For this exercise, 8 crystals that contain chlorine were calculated with PBE+D3(BJ) in CP2K 2026.2, and the table gives their elastic constant C44, elastic constant C11 and formation energy.

```
crystal,structure,C44 (GPa),C11 (GPa),formation energy (eV/atom)
Cd2PCl,R3m,4.6,65,-0.39
Cd2AsCl,P3m1,5.1,57,-0.35
CsRbCl2,P4/mmm,8.3,32,-2.08
Cd2AsCl,R3m,5.1,60,-0.37
RbCl,rock salt,4.8,40,-2.14
Cd2SbCl,R3m,4.8,48,-0.30
CdGeCl6,R3,5.1,40,-1.02
Cd2BiCl,R3m,2.2,39,-0.22
```

Comparing the formation energy and the elastic constant C11 column, we find no clear trend between them. The highest elastic constant C11 in the table is that of Cd2PCl, at 65 GPa. At the other end stands CsRbCl2, with 32 GPa.